## Maximum atomic orbital moment and maximum atomic spin moment in point defects in crystals that contain nickel

This table covers 7 point defects in crystals that contain nickel. It shows maximum atomic orbital moment and maximum atomic spin moment. Each value is a PBEsol+SOC result from VASP. All structures come from an earlier relaxation with PBEsol.

| crystal | crystal structure | defect | max. orbital moment of an atom (μB) | max. spin moment of an atom (μB) |
|---|---|---|---|---|
| BaNiO3 | P6_3mc | Co-doped, cell of 30 atoms | 0.401 | 0.604 |
| V2NiTe2O10 | P-1 | O vacancy (next to 1 Ni and 2 Te), cell of 29 atoms | 0.153 | 1.452 |
| Ta2NiO6 | P4_2/mnm | Ga-doped, cell of 36 atoms | 0.127 | 1.374 |
| NiO | R-3m | Ca-doped, cell of 28 atoms | 0.126 | 1.285 |
| TaNi5 | F-43m | Fe-doped, cell of 24 atoms | 0.095 | 2.575 |
| FeNi3 | Cu3Au type | Cd-doped, cell of 32 atoms | 0.060 | 2.832 |
| Ni | fcc | W-doped, cell of 27 atoms | 0.044 | 0.580 |

Compare the two ends. Co-doped BaNiO3 shows the largest maximum atomic orbital moment, 0.401 μB. W-doped Ni shows the smallest maximum atomic orbital moment, 0.044 μB. No clear link between maximum atomic orbital moment and maximum atomic spin moment appears here. Of the crystals listed, 4 contain oxygen. On average their maximum atomic orbital moment is 0.202 μB, against 0.066 μB for the rest.